This section reports calculated maximum zone-centre phonon frequency without LO shift, Young's modulus and elastic constant C12 for 9 crystals that contain oxygen. All values come from SevenNet-0 calculations carried out in SevenNet 0.13.0.

| crystal | max. phonon at Γ, no LO shift (cm⁻¹) | Young's modulus (GPa) | C12 (GPa) |
|---|---|---|---|
| ZnHgSn2O6 (R3) | 564 | 50 | 128.45 |
| ReMoO6 (P4mm) | 935 | 196 | 164.36 |
| TaPb2BiO6 (R-3) | 686 | 101 | 108.94 |
| Sr2ScTaO6 (P4/mmm) | 772 | 209 | 78.14 |
| Na2Li2I2O (I4/mmm) | 552 | 26 | 7.75 |
| ScFeO3 (R3c) | 669 | 179 | 145.56 |
| Cs6IBrO2 (P4/mmm) | 224 | 19 | 10.00 |
| Mg2Zn3Cd3O8 (P3m1) | 558 | 78 | 85.65 |
| Sr2NbSnO6 (P4/mmm) | 617 | 180 | 65.07 |

At 209 GPa, the Young's modulus of Sr2ScTaO6 exceeds that of every other entry, and at 19 GPa, the Young's modulus of Cs6IBrO2 is below all the rest. There is a general tendency for the Young's modulus to be higher where the maximum zone-centre phonon frequency without LO shift is higher, although the pattern is not strict. TaPb2BiO6 and Sr2NbSnO6 illustrate an exception: the maximum zone-centre phonon frequency without LO shift of TaPb2BiO6 (686 cm⁻¹) is higher than that of Sr2NbSnO6 (617 cm⁻¹), but the Young's modulus of TaPb2BiO6 (101 GPa) is lower than that of Sr2NbSnO6 (180 GPa).